Point defects in crystals that contain tin: substitution energy and distance to the site's neighbours

The table lists the substitution energy and distance to the site's neighbours of 10 point defects in crystals that contain tin, which we calculate with PET-OMAD-S+D3(BJ) in UPET.

```
crystal     crystal structure                                                             defect  substitution energy (eV)  mean distance to neighbours (Å)
Ba2TiSnO6                Amm2                                         Bi-doped, cell of 40 atoms                       7.3                            2.171
SnO2                     Cmmm  Sb-doped, +1% biaxial strain in the (110) plane, cell of 24 atoms                       1.6                            2.045
Cu2ZnSnSe4                I-4                                         Li-doped, cell of 32 atoms                      -1.8                            2.412
GeSn3O8                  Cmmm                                         Ga-doped, cell of 24 atoms                       1.3                            1.997
Cu2ZnSnS4               I-42m                                         Sb-doped, cell of 32 atoms                       2.7                            2.634
MgSnSeS                   R3m                                         Al-doped, cell of 28 atoms                       1.1                            2.519
Ge5Sn3                   P3m1                                         Tl-doped, cell of 32 atoms                       0.9                            2.594
MgGa2SnAs4              I-42m                                         Hg-doped, cell of 40 atoms                       1.1                            2.593
Si5SnC6                    R3                                          N-doped, cell of 24 atoms                      -1.0                            1.968
ZnSnP2                  I-42d                                         Ag-doped, cell of 32 atoms                       1.3                            2.393
```

Across the table, the substitution energy does not follow the distance to the site's neighbours in any clear way.

The energies given here are for neutral defects, with the pure elements as the source and sink of atoms.